## Mean nearest-neighbour distance and band gap of sheets that contain sulfur

VASP calculations with rVV10 gave the mean nearest-neighbour distance and band gap of the 14 sheets that contain sulfur in the table.

```
crystal             form  mean nearest-neighbour distance (Å)  band gap (eV)
SiS             2 layers                                2.178          0.258
WMoTe3S     single layer                                2.602          1.131
Sn4SeS7     single layer                                2.632          1.216
SbS2            2 layers                                2.345          1.163
ReWSeS3     single layer                                2.447          0.000
Sn2SeS3     single layer                                2.645          0.924
GeSb2Te2S2      2 layers                                2.842          0.000
TiReSeS3    single layer                                2.433          0.000
NbS2        single layer                                2.514          0.000
Hf2SeS3     single layer                                2.586          0.947
TiS3            3 layers                                2.270          0.320
ZrS3            2 layers                                2.365          1.173
Hf4SeS7     single layer                                2.575          1.141
Zr2SeS3     single layer                                2.605          0.826
```

No pattern connecting mean nearest-neighbour distance and band gap emerges from this table.